Crystals that contain indium compared by volume per atom, minimum direct gap and effective electron mass

Each of the 8 crystals that contain indium in the table has its volume per atom, minimum direct gap and effective electron mass listed, as calculated with LDA in VASP 6.6.1.

| crystal | structure | volume per atom (Å³) | minimum direct gap (eV) | electron mass (mₑ) |
|---|---|---|---|---|
| ScGaIn4N6 | P3m1 | 14.2 | 0.5 | 0.11 |
| AlInAs2 | P-4m2 | 24.8 | 0.7 | 0.06 |
| AlInCu2SeS3 | P1 | 19.6 | 0.7 | 0.12 |
| AlIn3P4 | Cm | 23.5 | 1.2 | 0.11 |
| In2CdS4 | spinel | 22.3 | 1.3 | 0.11 |
| LuGaIn2O6 | R3 | 11.7 | 2.5 | 0.26 |
| AlInO3 | R3c | 10.0 | 2.6 | 0.31 |
| Al5InN6 | R3 | 11.0 | 3.1 | 0.29 |

There is a tendency for the volume per atom to be smaller in crystals whose effective electron mass is larger. An exception appears with AlInCu2SeS3 (effective electron mass 0.12 mₑ, volume per atom 19.6 Å³) and ScGaIn4N6 (effective electron mass 0.11 mₑ, volume per atom 14.2 Å³): the crystal with the larger effective electron mass, AlInCu2SeS3, has the larger volume per atom.